## Minimum direct gaps for crystals that contain oxygen

Below are the minimum direct gaps of 11 crystals that contain oxygen. These were computed, not measured. We used PBEsol0 as run in VASP. Before these calculations, the structures were relaxed with LDA. The mean atomic mass was not a result of the calculations. It followed from the formula.

\begin{tabular}{lrr}
\hline
crystal & mean atomic mass (u) & minimum direct gap (eV) \\
\hline
ZrHfO4 (P-4m2) & 56 & 6.8 \\
SiGeO4 (Pmn2\_1) & 27 & 6.0 \\
LaYSc2O6 (P-3m1) & 41 & 5.7 \\
LaLuSc2O6 (P-3m1) & 50 & 5.6 \\
SrHf2PbO6 (Fm-3m) & 75 & 5.3 \\
SrZr2PbO6 (Fm-3m) & 57 & 5.3 \\
ZrTiO4 (P-4m2) & 34 & 4.7 \\
Li2HfMoO6 (R-3) & 38 & 4.5 \\
MgZnO2 (P-4m2) & 30 & 4.4 \\
SrTi2PbO6 (Fm-3m) & 49 & 4.1 \\
ZrGeO4 (P-4m2) & 38 & 3.4 \\
\hline
\end{tabular}

Of all the crystals, ZrHfO4 reached the largest minimum direct gap: 6.8 eV. ZrGeO4 had the smallest minimum direct gap: 3.4 eV. Knowing the mean atomic mass did not help to predict the minimum direct gap here. The two were not clearly related.

These calculations did not show whether every crystal here can be made. Some exist only on paper.